We calculate the maximum atomic spin moments of 19 crystals that contain titanium with LDA, running GPAW, and collect the results in this table. All structures use geometries that PBEsol relaxed beforehand. The calculations do not produce the mean atomic mass. We compute it from the formula.

```
crystal,mean atomic mass (u),max. spin moment of an atom (μB)
TiBr2 (fluorite),69,1.414
TiCo6Si6 (P6/mmm),44,0.000
Ti3Co3SiGe2 (P-62m),55,0.000
TiCrCN (R3m),31,0.764
Ti2TaNbO8 (C2/m),41,0.000
Ti3Ru5 (Im-3m),81,0.697
HfTi2NbO8 (Cmm2),41,0.000
Hf3Ti2CrN6 (Pm),64,1.636
Ti3Fe5 (Im-3m),53,2.272
La2TiInO6 (R-3),54,0.585
TiCoBi2O6 (Fm-3m),62,0.359
Ti2Cr2CN3 (Cmmm),32,1.207
TiCoGe (P-62m),60,0.000
Ti2Ta2Co5Ni (P4mm),81,0.213
ZrTi2CrC4 (C2/m),36,0.719
Ti2CrN3 (P-3m1),32,1.790
HfTiN2 (P-6m2),64,0.000
Hf2TiVO8 (C222),49,0.843
Hf2TiWO8 (Pm),60,0.028
```

We see no clear link between the maximum atomic spin moment and the mean atomic mass across this table. For the 5 crystals that contain chromium, the maximum atomic spin moment averages 1.223 μB, compared with 0.458 μB for the rest.